### Computed density of states near the Fermi level and work function of selected films that contain nickel

The following values of the density of states near the Fermi level and work function refer to 9 films that contain nickel and were obtained from PBE calculations performed with GPAW 26.7.0.

| crystal | crystal structure | film | DOS within 0.2 eV of the Fermi level (states/eV per atom) | work function (eV) |
|---|---|---|---|---|
| Ti3Ni2IrGe6(110) | – | 10 Å, Ir at the surface | 0.6 | 4.504 |
| AlNi(110) | – | 14 Å, Al at the surface | 0.5 | 4.765 |
| Al2Ni3Si(110) | – | 12 Å, Si at the surface | 0.4 | 4.909 |
| Al2InNi3(11-20) | – | 8 Å, In at the surface | 0.7 | 4.207 |
| Ni2H(11-20) | R-3m | 6.4 Å | 1.1 | 4.457 |
| CoNiSi3Ge(11-20) | – | 8 Å, Co at the surface | 0.4 | 4.878 |
| Zr2NiPt(001) | – | 8 Å, Pt at the surface | 0.9 | 4.185 |
| Ti4Ta5Ni6(110) | – | 11 Å, Ti at the surface | 1.2 | 4.433 |
| Ni2PtGe3(010) | – | 10 Å, Pt at the surface | 0.3 | 4.855 |

The density of states near the Fermi level and the work function tend to move in opposite directions: where the density of states near the Fermi level is higher, the work function is mostly smaller. Ni2H(11-20) and Al2InNi3(11-20) illustrate that the relation is not strict: Ni2H(11-20) has the higher density of states near the Fermi level of the two (1.1 states/eV per atom against 0.7 states/eV per atom), yet the larger work function (4.457 eV against 4.207 eV).

Of the crystals listed, 3 contain germanium. Their work function averages 4.746 eV, while the remaining crystals average 4.493 eV. At the upper end of the work function values stands Al2Ni3Si(110), with 4.909 eV. At the lower end stands Zr2NiPt(001), with 4.185 eV.